# Point defects in crystals that contain oxygen: maximum atomic spin moment and maximum gap near the Fermi level

This table covers 18 point defects in crystals that contain oxygen. For each of them it gives the maximum atomic spin moment and maximum gap near the Fermi level. The values come from PBEsol calculations run in SIESTA. Each crystal structure was first relaxed with HSE06. The present values were calculated afterwards.

```
crystal    crystal structure                      defect  max. spin moment of an atom (μB)  max. gap near the Fermi level (eV)
Ca2PtO4                 Pbam   N-doped, cell of 28 atoms                              0.48                                 0.3
LiLa2FeO6                R-3                     16.7% S                              2.43                                 0.5
MgTa2O6             P4_2/mnm   P-doped, cell of 36 atoms                              0.67                                 0.7
AlWO4                   C2/m  Br-doped, cell of 36 atoms                              0.27                                 0.7
BaLa2PdO5             P4/mbm   P-doped, cell of 36 atoms                              0.52                                 1.3
SrLu2O4                 Cmcm  In-doped, cell of 28 atoms                              0.41                                 1.4
MgMoO4                  C2/m   P-doped, cell of 48 atoms                              0.61                                 1.8
LiNbO3                   R3c  Se-doped, cell of 40 atoms                              0.21                                 2.0
Ta2O5                   C2/c  In-doped, cell of 28 atoms                              0.75                                 2.5
ZrO2                P4_2/nmc  Ag-doped, cell of 24 atoms                              0.28                                 2.9
CaTa4O11              P6_322  Zr-doped, cell of 32 atoms                              0.41                                 2.9
Si2N2O                Cmc2_1   H-doped, cell of 60 atoms                              0.22                                 2.9
Li2O                    Pnma  Cd-doped, cell of 48 atoms                              0.27                                 2.9
Na3InP2O8               C2/m  Si-doped, cell of 56 atoms                              0.60                                 3.2
HfO2                P4_2/nmc  Bi-doped, cell of 48 atoms                              0.17                                 3.2
La2MgHfO6             P2_1/c                     4.17% N                              0.64                                 3.2
NbGaO4                  C2/m                      25% Zn                              0.50                                 3.3
NbAlO4                  C2/m  Sn-doped, cell of 36 atoms                              0.56                                 3.4
```

A crystal's maximum gap near the Fermi level gives no clear hint of its maximum atomic spin moment in this set. The maximum atomic spin moment ranges from 0.17 μB for Bi-doped HfO2 to 2.43 μB for LiLa2FeO6 with 16.7% S.